## Summary of minimum direct gaps for crystals of space group P3m1

The following table summarises minimum direct gaps for 20 crystals of space group P3m1. The values were computed in PySCF at the PBE0 level. The geometries were taken from an earlier relaxation with PBEsol. The mean atomic mass follows directly from the formula of each crystal and is not a calculated result.

| crystal | minimum direct gap (eV) | mean atomic mass (u) |
|---|---|---|
| GaAlN2 | 4.87 | 31.2 |
| ScAl2InN4 | 3.58 | 33.7 |
| ScInBN3 | 3.31 | 35.4 |
| Si5Ge | 2.82 | 35.5 |
| InAlN2 | 2.77 | 42.5 |
| InBPN | 1.39 | 42.7 |
| Si2Ge | 2.64 | 42.9 |
| Al3SbP2 | 2.02 | 44.1 |
| YGaN2 | 2.96 | 46.7 |
| AlAgS2 | 3.67 | 49.7 |
| B2SbAs | 2.56 | 54.6 |
| Ga2AsP | 2.31 | 61.3 |
| Al2SbAs | 1.62 | 62.7 |
| AlIn2AsP2 | 2.07 | 65.6 |
| SiGe7 | 1.22 | 67.1 |
| ZnCdHgS3 | 2.03 | 79.1 |
| In2AsP | 1.42 | 83.9 |
| AlCuTe2 | 0.51 | 86.4 |
| CdHgTeS | 0.81 | 118.2 |
| Au2ICl | 0.37 | 139.1 |

The mean atomic mass and the minimum direct gap tend to move in opposite directions, a higher mean atomic mass usually being accompanied by a smaller minimum direct gap. One departure from this is found for Ga2AsP compared with InBPN. The mean atomic mass is higher for Ga2AsP (61.3 u against 42.7 u), but the minimum direct gap is larger (2.31 eV against 1.39 eV). Averaged over the 3 crystals that contain gallium, the minimum direct gap is 3.38 eV. For the remaining crystals the average is 2.05 eV.

Some of the crystals considered exist only on paper. Calculations of this kind do not settle whether all of them can be made.